This table holds calculated band gap, electron affinity and ionisation energy for 6 films that contain arsenic. The method is PBEsol+D3(BJ), and the program is VASP. Before these calculations, each structure was relaxed with PBE.

| crystal | crystal structure | film | band gap (eV) | electron affinity (eV) | ionisation energy (eV) |
|---|---|---|---|---|---|
| Al2Ga3As5(100) | Imm2 | 8.1 Å | 1.081 | 4.07 | 5.154 |
| Ga5As2P3(11-20) | R3m | 7.9 Å | 1.119 | 4.09 | 5.213 |
| AlInAs2(11-20) | R3m | 8.4 Å | 1.195 | 4.01 | 5.202 |
| AlGa2As2N(100) | I-4m2 | 3.8 Å | 0.383 | 4.53 | 4.914 |
| Al6SbAs4P(010) | Cm | 12.3 Å | 0.820 | 4.39 | 5.209 |
| Ga2BiAs(11-20) | P3m1 | 6.5 Å | 0.252 | 4.43 | 4.684 |

The highest ionisation energy belongs to Ga5As2P3(11-20) (5.213 eV), the lowest to Ga2BiAs(11-20) (4.684 eV). By and large, the crystals with the larger band gap are also those with the higher ionisation energy. Against this tendency, the band gap of Al2Ga3As5(100) exceeds that of Al6SbAs4P(010) (1.081 eV against 0.820 eV), while its ionisation energy is lower: 5.154 eV against 5.209 eV.